For 6 crystals that contain germanium, density, bulk modulus, volume per atom and band gap as calculated with revPBE using SIESTA 5.4.2.

```json
[
  {"crystal": "GeSiO3", "structure": "cubic perovskite", "density (g/cm³)": 5.146, "bulk modulus (GPa)": 196.5, "volume per atom (Å³)": 9.598, "band gap (eV)": 2.582},
  {"crystal": "HfGeO4", "structure": "Cmmm", "density (g/cm³)": 7.492, "bulk modulus (GPa)": 190.2, "volume per atom (Å³)": 11.640, "band gap (eV)": 1.221},
  {"crystal": "SiGe", "structure": "zinc blende", "density (g/cm³)": 3.658, "bulk modulus (GPa)": 74.7, "volume per atom (Å³)": 22.863, "band gap (eV)": 0.767},
  {"crystal": "TiVGe4", "structure": "F222", "density (g/cm³)": 6.708, "bulk modulus (GPa)": 105.0, "volume per atom (Å³)": 16.062, "band gap (eV)": 0.000},
  {"crystal": "Ge3C", "structure": "P-4m2", "density (g/cm³)": 5.212, "bulk modulus (GPa)": 81.3, "volume per atom (Å³)": 18.313, "band gap (eV)": 0.000},
  {"crystal": "Si2GeC", "structure": "P-4m2", "density (g/cm³)": 3.708, "bulk modulus (GPa)": 107.5, "volume per atom (Å³)": 15.766, "band gap (eV)": 0.000}
]
```

GeSiO3 tops the table in bulk modulus with 196.5 GPa, and SiGe comes last with 74.7 GPa. Without exception, the order by volume per atom runs opposite to the order by bulk modulus.